For this exercise I calculated the density of states near the Fermi level, substitution energy, maximum atomic spin moment and distance to the site's neighbours of 7 aluminium-doped crystals with PBEsol, running the unnamed code, and collected the results in the table below.

```json
[
  {"crystal": "GaFe3", "crystal structure": "Cu3Au type", "defect": "Al-doped, −0.75% biaxial strain in the (001) plane, cell of 32 atoms", "DOS within 0.4 eV of the Fermi level (states/eV per atom)": 0.66, "substitution energy (eV)": -0.152, "max. spin moment of an atom (μB)": 2.31, "mean distance to neighbours (Å)": 2.54},
  {"crystal": "FeNi", "crystal structure": "P4/mmm", "defect": "Al-doped, cell of 32 atoms", "DOS within 0.4 eV of the Fermi level (states/eV per atom)": 0.78, "substitution energy (eV)": -1.106, "max. spin moment of an atom (μB)": 2.56, "mean distance to neighbours (Å)": 2.50},
  {"crystal": "Fe2CoNi5", "crystal structure": "Pmmm", "defect": "Al-doped, cell of 32 atoms", "DOS within 0.4 eV of the Fermi level (states/eV per atom)": 0.79, "substitution energy (eV)": -1.288, "max. spin moment of an atom (μB)": 2.74, "mean distance to neighbours (Å)": 2.49},
  {"crystal": "Ni7Cu", "crystal structure": "Fm-3m", "defect": "Al-doped, cell of 32 atoms", "DOS within 0.4 eV of the Fermi level (states/eV per atom)": 1.39, "substitution energy (eV)": -1.564, "max. spin moment of an atom (μB)": 0.52, "mean distance to neighbours (Å)": 2.48},
  {"crystal": "FeCo2Ge", "crystal structure": "Heusler", "defect": "Al-doped, cell of 32 atoms", "DOS within 0.4 eV of the Fermi level (states/eV per atom)": 1.04, "substitution energy (eV)": -0.844, "max. spin moment of an atom (μB)": 2.82, "mean distance to neighbours (Å)": 2.46},
  {"crystal": "CsEuSi4", "crystal structure": "Pmmm", "defect": "Al-doped, cell of 24 atoms", "DOS within 0.4 eV of the Fermi level (states/eV per atom)": 1.42, "substitution energy (eV)": 0.610, "max. spin moment of an atom (μB)": 6.63, "mean distance to neighbours (Å)": 2.44},
  {"crystal": "Fe2B", "crystal structure": "I4/mcm", "defect": "Al-doped, cell of 24 atoms", "DOS within 0.4 eV of the Fermi level (states/eV per atom)": 0.87, "substitution energy (eV)": 2.352, "max. spin moment of an atom (μB)": 1.83, "mean distance to neighbours (Å)": 2.26}
]
```

The largest distance to the site's neighbours in the table belongs to Al-doped GaFe3 (2.54 Å), the smallest to Al-doped Fe2B (2.26 Å). Crystals with a higher density of states near the Fermi level mostly have a smaller distance to the site's neighbours. Not every pair fits. The distance to the site's neighbours of Al-doped Ni7Cu is larger than that of Al-doped Fe2B (2.48 Å against 2.26 Å), although the density of states near the Fermi level of Al-doped Ni7Cu is higher (1.39 states/eV per atom against 0.87 states/eV per atom). The defects are neutral, and their energies are given for atoms exchanged with the pure elements.